## Crystals that contain iron and their calculated degree of spin polarisation near the Fermi level, net spin moment per atom and density of states near the Fermi level

The table gives the degree of spin polarisation near the Fermi level, net spin moment per atom and density of states near the Fermi level calculated for 11 crystals that contain iron. The calculations were performed with VASP 6.6.1 at the BEEF-vdW level. Prior to these calculations, all structures were relaxed at the PBEsol level. Unlike the other columns, the mean atomic mass is determined by the composition alone and was not calculated.

| crystal | structure | degree of spin polarisation (%) | net moment per atom (μB) | mean atomic mass (u) | DOS within 0.2 eV of the Fermi level (states/eV per atom) |
|---|---|---|---|---|---|
| FeRu7 | Fm-3m | 17 | 0.2 | 95 | 1.1 |
| FeCu7 | Fm-3m | 69 | 0.3 | 63 | 0.8 |
| FeAu7 | Fm-3m | 66 | 0.4 | 179 | 0.9 |
| Fe2O3 | R-3c | 100 | 0.4 | 32 | 0.8 |
| FeIr7 | Fm-3m | 20 | 0.5 | 175 | 1.0 |
| CrFeCoGe | F-43m | 98 | 0.8 | 60 | 0.7 |
| Fe6SiSn | R-3m | 18 | 1.4 | 60 | 0.8 |
| InFe6Si | R-3m | 37 | 1.4 | 60 | 0.8 |
| Fe6SiPb | R-3m | 21 | 1.4 | 71 | 0.8 |
| GaFe3Co4 | P4/mmm | 37 | 1.8 | 59 | 0.5 |
| Fe3Co2 | I4/mmm | 63 | 2.3 | 57 | 0.7 |

On the whole, crystals with a larger net spin moment per atom are found to have a lower density of states near the Fermi level. An exception is found for FeIr7 and FeCu7. The net spin moment per atom of FeIr7 is larger (0.5 μB against 0.3 μB), yet its density of states near the Fermi level is higher (1.0 states/eV per atom against 0.8 states/eV per atom). Likewise, Fe6SiSn has a larger net spin moment per atom than CrFeCoGe (1.4 μB and 0.8 μB, respectively), yet the density of states near the Fermi level of Fe6SiSn is higher (0.8 states/eV per atom compared with 0.7 states/eV per atom). Among the crystals considered, Fe3Co2 has the largest net spin moment per atom, at 2.3 μB, while the smallest net spin moment per atom, 0.2 μB, is obtained for FeRu7.